Table of density, maximum atomic spin moment and formation energy for crystals of three elements

For 9 crystals of three elements, density, maximum atomic spin moment and formation energy were calculated with r2SCAN in the unnamed code and are tabulated below.

| crystal | density (g/cm³) | max. spin moment of an atom (μB) | formation energy (eV/atom) |
|---|---|---|---|
| SrNi2O3 (Cmmm) | 5.463 | 0.39 | -1.6429 |
| Mg4NiO5 (C2/m) | 4.244 | 1.66 | -2.6134 |
| GdGaO3 (R3c) | 8.157 | 6.86 | -2.9002 |
| VSnO4 (Cmmm) | 5.920 | 0.88 | -2.2120 |
| Sr3EuSi8 (R32) | 3.841 | 6.85 | -0.4372 |
| CsFeBr4 (P4/mmm) | 3.893 | 3.79 | -1.2136 |
| Gd3GaO6 (R3) | 7.823 | 6.92 | -3.2049 |
| La2NiO4 (I4/mmm) | 7.086 | 1.53 | -2.9674 |
| CaRuO3 (cubic perovskite) | 5.333 | 1.15 | -1.9286 |

Where the formation energy is higher, the density is usually lower. This does not hold for SrNi2O3 and Mg4NiO5. Although SrNi2O3 has the higher formation energy (-1.6429 eV/atom against -2.6134 eV/atom), its density of 5.463 g/cm³ is higher than the 4.244 g/cm³ of Mg4NiO5. Values of formation energy run from -3.2049 eV/atom (Gd3GaO6) up to -0.4372 eV/atom (Sr3EuSi8).